Crystals that contain gallium: calculated maximum zone-centre phonon frequency without LO shift and effective electron mass

The table below lists the maximum zone-centre phonon frequency without LO shift and effective electron mass of 7 crystals that contain gallium. I calculated all values with vdW-DF-C09 in SIESTA.

| crystal | structure | max. phonon at Γ, no LO shift (cm⁻¹) | electron mass (mₑ) |
|---|---|---|---|
| GaBP2 | R3m | 723.15 | 0.31 |
| Ga2Cu2SeS3 | C2 | 347.18 | 0.11 |
| GaBP2 | P3m1 | 707.72 | 0.31 |
| GaN | wurtzite | 665.34 | 0.16 |
| NaGaSe2 | R-3m | 237.04 | 0.31 |
| LuGaO3 | cubic perovskite | 758.36 | 0.47 |
| YGaO3 | cubic perovskite | 735.91 | 0.48 |

Of all the crystals here, YGaO3 has the largest effective electron mass (0.48 mₑ), while Ga2Cu2SeS3 has the smallest (0.11 mₑ). As a tendency, the maximum zone-centre phonon frequency without LO shift and the effective electron mass rise together in this table. GaN and NaGaSe2 go against this: with 665.34 cm⁻¹ against 237.04 cm⁻¹, GaN has the higher maximum zone-centre phonon frequency without LO shift, while its effective electron mass (0.16 mₑ) is smaller than that of NaGaSe2 (0.31 mₑ). A similar maximum zone-centre phonon frequency without LO shift does not guarantee a similar effective electron mass. GaBP2 (R3m) has 723.15 cm⁻¹ and YGaO3 has 735.91 cm⁻¹, but their effective electron masses are 0.31 mₑ and 0.48 mₑ.